### Results for crystals that contain antimony: density and Debye temperature

I ran PBEsol calculations in ABINIT for 13 crystals that contain antimony, and the table gives the resulting density and Debye temperature.

```
crystal           density (g/cm³)  elastic Debye temperature (K)
ScSb (rock salt)            5.659                         292.60
Al6SbP5 (P3m1)              2.793                         451.68
InBSbP (R3m)                5.371                         353.39
AlGaSbP (Pmm2)              4.256                         338.61
GaAlSb2 (I-42d)             4.890                         267.97
Cu3SbTe4 (P-43m)            7.147                         209.89
ZnSnSb2 (I-42d)             5.728                         214.79
K2AuSb (Cmcm)               5.038                         137.79
Ga2SbAs (P-4m2)             5.459                         284.57
Al4Sb3As (P-43m)            4.134                         300.79
Ga6SbP5 (P3m1)              4.493                         364.55
AlGaSbAs (Pmm2)             4.729                         302.65
In6SbP5 (P3m1)              4.976                         260.37
```

The Debye temperature ranges from 137.79 K for K2AuSb to 451.68 K for Al6SbP5. The Debye temperature and the density broadly move in opposite directions. Crystals with a higher Debye temperature mostly have a lower density.

Compare ScSb with K2AuSb. The Debye temperature is 292.60 K for ScSb and 137.79 K for K2AuSb, so it is higher for ScSb, yet the density of ScSb, 5.659 g/cm³, is higher than the 5.038 g/cm³ of K2AuSb. The same departure from the tendency appears for InBSbP and GaAlSb2. Although InBSbP has the higher Debye temperature of the two (353.39 K versus 267.97 K), its density is higher: 5.371 g/cm³ against 4.890 g/cm³. Going down the group in the series Al6SbP5 451.68 K, Ga6SbP5 364.55 K, In6SbP5 260.37 K, the Debye temperature decreases at every step. Averaged over the 5 crystals that contain phosphorus, the Debye temperature is 353.72 K. For the rest of the table the mean is 251.38 K.